### A table of outward shift of the neighbours and defect formation energy for point defects in crystals that contain nitrogen

For 12 point defects in crystals that contain nitrogen, the table gives the outward shift of the neighbours and defect formation energy. These are calculated values, obtained with MACE-MPA-0 in MACE.

```
crystal,crystal structure,defect,mean outward shift of neighbours (Å),defect formation energy (eV)
ScAl2GaN4,P3m1,"N vacancy (next to 3 Ga and 1 Sc), cell of 31 atoms",-0.12,2.7
Si9Ge3N16,P1,"N vacancy (site 6 of 16), cell of 27 atoms",-0.09,3.5
Si2GeN4,P2_1/m,"Si-on-Ge antisite, cell of 28 atoms",-0.08,-2.4
Al3GaAs2N2,R3m,"Al-on-Ga antisite, cell of 32 atoms",-0.06,-0.8
In4SbPN2,Cm,"N vacancy (site 1 of 2), cell of 31 atoms",-0.04,-0.7
Ga2AsN,P3m1,"N vacancy (site 2 of 2), cell of 31 atoms",0.01,1.7
TiNbCN,R3m,"Nb vacancy, cell of 27 atoms",0.05,3.3
YSc2InN4,R3m,"Y vacancy, cell of 31 atoms",0.11,5.8
ScInN2,P3m1,"In vacancy, −2% biaxial strain in the (0001) plane, cell of 35 atoms",0.16,3.3
GaIn3N4,P3m1,"Ga vacancy, cell of 31 atoms",0.22,5.6
Ge5SnN8,F-43m,"Ge-on-N antisite (next to 3 Ge and 1 Sn), cell of 28 atoms",0.27,5.7
YAl3Ga2N6,Cm,"Al vacancy (site 3 of 3), cell of 35 atoms",0.34,6.7
```

- The defect formation energy is highest for the Al vacancy in YAl3Ga2N6, with 6.7 eV, and lowest for the Si-on-Ge antisite in Si2GeN4, with -2.4 eV.
- Crystals with a larger outward shift of the neighbours mostly have a higher defect formation energy as well, though the trend is not strict.
- One exception is the N vacancy in Ga2AsN, with an outward shift of the neighbours of 0.01 Å and a defect formation energy of 1.7 eV, compared with the N vacancy in Si9Ge3N16, with an outward shift of the neighbours of -0.09 Å and a defect formation energy of 3.5 eV. Its outward shift of the neighbours is larger, but its defect formation energy is lower.

These are neutral defects, and the energies assume that atoms are exchanged with the pure elements.